We calculated the band gaps of 7 crystals of space group I-42d. The method was AM05, and the program was SIESTA 5.4.2. The geometries used here come from an earlier relaxation with PBEsol. The mean atomic mass is given for reference. It is obtained from the formula, not from the calculations.

\begin{tabular}{lrr}
\hline
crystal & mean atomic mass (u) & band gap (eV) \\
\hline
LiInSe2 & 69.93 & 1.747 \\
SiS2 & 30.74 & 2.874 \\
KInSe2 & 77.97 & 1.458 \\
InCuSe2 & 84.08 & 0.000 \\
SnS2 & 60.94 & 1.923 \\
GeS2 & 45.58 & 2.409 \\
InAgSe2 & 95.16 & 0.000 \\
\hline
\end{tabular}

There is an inverse tendency between band gap and mean atomic mass. Crystals with a larger band gap mostly show a lower mean atomic mass. For SiS2 2.874 eV, GeS2 2.409 eV, SnS2 1.923 eV, the band gap decreases monotonically. The only change along the series is one element descending its group.